The table below lists the formation energy and lattice parameter a of 13 crystals of space group Pm-3n, as calculated with r2SCAN in the unnamed plane-wave code.

| crystal | formation energy (eV/atom) | a (Å) |
|---|---|---|
| Zr3Sn | -0.4051 | 5.64 |
| Nb3Sn | -0.2265 | 5.30 |
| Ta3Al | -0.1488 | 5.18 |
| Ta3Pd | -0.1645 | 5.17 |
| Nb3Ga | -0.2414 | 5.16 |
| Nb3Co | -0.0069 | 5.06 |
| Ga3Pt | -0.2444 | 5.00 |
| Ti3Cu | -0.0596 | 4.97 |
| V3Sn | -0.1079 | 4.94 |
| Re3Ge | 0.5119 | 4.89 |
| GaRe3 | 0.2337 | 4.89 |
| AlCu3 | -0.1496 | 4.61 |
| Co3As | 0.1277 | 4.54 |

On the whole, the crystals with the higher formation energy are those with the smaller lattice parameter a. Not every pair follows this pattern. For Ta3Al the formation energy is -0.1488 eV/atom and for Ga3Pt it is -0.2444 eV/atom, so Ta3Al has the higher formation energy, yet the lattice parameter a of Ta3Al, 5.18 Å, is larger than the 5.00 Å of Ga3Pt. For the 3 crystals that contain tin, the lattice parameter a averages 5.29 Å, against 4.95 Å for the other crystals.